## Calculated elastic constant C44, elastic constant C12, Debye temperature and volume per atom for crystals of space group R-3m that contain platinum

The table lists elastic constant C44, elastic constant C12, Debye temperature and volume per atom for 10 crystals of space group R-3m that contain platinum. All values were calculated with EAM in LAMMPS.

| crystal | C44 (GPa) | C12 (GPa) | elastic Debye temperature (K) | volume per atom (Å³) |
|---|---|---|---|---|
| Al2Cu5Pt | 26 | 74.67 | 241.3 | 12.9 |
| Ag5Pt3 | 43 | 148.31 | 250.0 | 15.5 |
| NiAgPt2 | 41 | 179.75 | 252.3 | 14.1 |
| Cu4Pt | 37 | 112.89 | 266.3 | 12.2 |
| Fe2NiPt | 39 | 130.19 | 269.4 | 12.0 |
| FeCoPt2 | 51 | 182.60 | 270.2 | 12.8 |
| Pd5Pt3 | 55 | 217.39 | 275.5 | 14.7 |
| FeNi2Pt | 50 | 132.93 | 295.0 | 11.9 |
| CoNi2Pt | 55 | 147.56 | 314.2 | 11.9 |
| Fe6CoPt | 74 | 154.08 | 420.8 | 11.5 |

The highest elastic constant C12 belongs to Pd5Pt3 (217.39 GPa), and the lowest elastic constant C12 to Al2Cu5Pt (74.67 GPa). Crystals with a higher elastic constant C44 tend to have a higher elastic constant C12. Exceptions exist. Take CoNi2Pt: its elastic constant C44, 55 GPa, is higher than that of NiAgPt2, 41 GPa. Yet its elastic constant C12, 147.56 GPa, is lower than that of NiAgPt2, 179.75 GPa.